## Single layers that contain bromine: mean nearest-neighbour distance, effective electron mass and electron affinity

Below are mean nearest-neighbour distance, effective electron mass and electron affinity for 12 single layers that contain bromine. Every value is a calculated result. The calculations used PBE and were run in VASP.

| crystal | mean nearest-neighbour distance (Å) | electron mass (mₑ) | electron affinity (eV) |
|---|---|---|---|
| BrO3 | 1.7081 | 2.984 | 7.2 |
| CuAuBr2O4 | 1.7741 | 1.365 | 5.8 |
| AuBr | 2.4812 | 1.702 | 3.2 |
| ZnSnBr6 | 2.6529 | 1.087 | 5.2 |
| MgSnBr6 | 2.6656 | 1.105 | 5.3 |
| CdSnBr6 | 2.6815 | 1.497 | 5.2 |
| HgSnBr6 | 2.6875 | 1.305 | 5.2 |
| ZnCdBr4 | 2.6901 | 0.353 | 3.9 |
| MgCdBr4 | 2.7310 | 0.389 | 3.9 |
| CdHgBr4 | 2.8337 | 0.480 | 4.9 |
| InBr | 3.0263 | 0.288 | 2.6 |
| PbBr2 | 3.0800 | 0.353 | 4.3 |

In this table, a larger mean nearest-neighbour distance tends to go with a smaller effective electron mass. The tendency has exceptions. The tendency does not hold for every pair. For CdSnBr6, the mean nearest-neighbour distance is larger than for ZnSnBr6 (2.6815 Å and 2.6529 Å), but the effective electron mass is larger (1.497 mₑ and 1.087 mₑ). A further exception concerns CdHgBr4 and ZnCdBr4. Of the two, CdHgBr4 has the larger mean nearest-neighbour distance: 2.8337 Å compared with 2.6901 Å. Yet the effective electron mass of CdHgBr4 is larger than that of ZnCdBr4: 0.480 mₑ compared with 0.353 mₑ. Compare CdSnBr6 with ZnCdBr4. Their mean nearest-neighbour distance values, 2.6815 Å and 2.6901 Å, are nearly the same. Their effective electron mass values, 1.497 mₑ and 0.353 mₑ, are clearly different.